# Crystals of space group C2 and their maximum atomic spin moment and volume per atom

This table covers 12 crystals of space group C2. It gives their maximum atomic spin moment and volume per atom, calculated with PBE+U. The program was VASP.

| crystal | max. spin moment of an atom (μB) | volume per atom (Å³) |
|---|---|---|
| Sr4Ni9O17 | 2.02 | 12.7 |
| Sr4Cr6WO16 | 2.88 | 17.9 |
| La4V6O19 | 0.97 | 12.3 |
| Co2PbF10 | 3.19 | 14.9 |
| Ba3Fe2Si4O14 | 4.28 | 13.9 |
| Mg3V8CoO16 | 2.68 | 11.2 |
| BaCoPO5 | 2.93 | 14.9 |
| Ba3V4O9 | 1.89 | 13.6 |
| RbFeSi3O8 | 4.27 | 15.8 |
| Fe8Ni3CuO16 | 4.28 | 11.1 |
| V2Co2O3F9 | 3.07 | 13.4 |
| SrAlFeO4 | 4.15 | 14.9 |

The largest volume per atom belongs to Sr4Cr6WO16, at 17.9 Å³. The smallest volume per atom belongs to Fe8Ni3CuO16, at 11.1 Å³. In this table the volume per atom and the maximum atomic spin moment show no clear relation.

Of the crystals listed, 4 contain vanadium. Mean volume per atom: 12.6 Å³. Mean for the remainder: 14.5 Å³. A close volume per atom does not imply a close maximum atomic spin moment. For Mg3V8CoO16 the values are 11.2 Å³ and 2.68 μB. For Fe8Ni3CuO16 they are 11.1 Å³ and 4.28 μB.

A calculated result says nothing about synthesis. Some of these crystals are known only on paper.